## Crystals of two elements: density of states near the Fermi level and degree of spin polarisation near the Fermi level

Using VASP with LDA, we computed the density of states near the Fermi level and degree of spin polarisation near the Fermi level of 10 crystals of two elements. The table gives the values. All calculations started from structures that had been relaxed with r2SCAN.

```
crystal              DOS within 0.2 eV of the Fermi level (states/eV per atom)  degree of spin polarisation (%)
MnPt (P4/mmm)                                                            0.625                            28.34
MnPt3 (Cu3Au type)                                                       0.889                            32.25
MnPd3 (Cu3Au type)                                                       1.161                             6.10
MnAl (CsCl type)                                                         1.196                            77.24
InNi3 (P6_3/mmc)                                                         1.259                            24.54
AlCo2 (P-3m1)                                                            1.281                            54.47
GaFe (CsCl type)                                                         1.294                            72.12
ThFe2 (I4/mmm)                                                           1.329                            52.07
MnNi3 (Cu3Au type)                                                       1.345                            17.09
ThFe2 (cubic Laves)                                                      1.405                            58.23
```

No clear trend linked the density of states near the Fermi level to the degree of spin polarisation near the Fermi level in this set of crystals. MnAl came out with the highest degree of spin polarisation near the Fermi level, 77.24 %, while MnPd3 had the lowest degree of spin polarisation near the Fermi level, 6.10 %. InNi3 and AlCo2 had nearly the same density of states near the Fermi level (1.259 states/eV per atom and 1.281 states/eV per atom) but clearly different degrees of spin polarisation near the Fermi level (24.54 % and 54.47 %). In the series MnNi3 17.09 %, MnPd3 6.10 %, MnPt3 32.25 %, where one element moved down its group, the degree of spin polarisation near the Fermi level did not change in one direction throughout.